For 8 crystals that contain fluorine, the table lists the minimum optical phonon frequency, elastic constant C11 and elastic constant C13 as computed with PET-MAD-S 1.6. I ran all calculations in UPET 0.3.1.

| crystal | min. optical phonon at Γ (cm⁻¹) | C11 (GPa) | C13 (GPa) |
|---|---|---|---|
| KWN2F (P4/mmm) | -488 | 505.0 | 32.9 |
| NaAsF4 (R-3m) | -251 | 103.1 | 44.9 |
| Na4AsF (R-3m) | -135 | 36.3 | 7.6 |
| K2CaZnF6 (P4/mmm) | -52 | 123.5 | 31.4 |
| KBiF6 (P4_2/mcm) | -40 | 30.3 | 16.8 |
| LaMg2Te3F (P-6m2) | 63 | 108.7 | 26.9 |
| RbClF2 (R-3m) | 95 | 33.9 | 16.2 |
| LuCuPF (R3m) | 116 | 216.1 | 52.3 |

In general, the elastic constant C11 is higher where the elastic constant C13 is higher, although the trend is not strict. Compare NaAsF4 and K2CaZnF6. The elastic constant C13 of NaAsF4 is higher (44.9 GPa against 31.4 GPa), but its elastic constant C11 is lower (103.1 GPa against 123.5 GPa), contrary to the tendency. The elastic constant C13 ranges from 7.6 GPa for Na4AsF to 52.3 GPa for LuCuPF. I report imaginary phonon frequencies in this table as negative numbers. Any such value means that the structure is not stable in the given form. I stress that calculations of this kind cannot tell whether every crystal here can be synthesised. Some are known only on paper.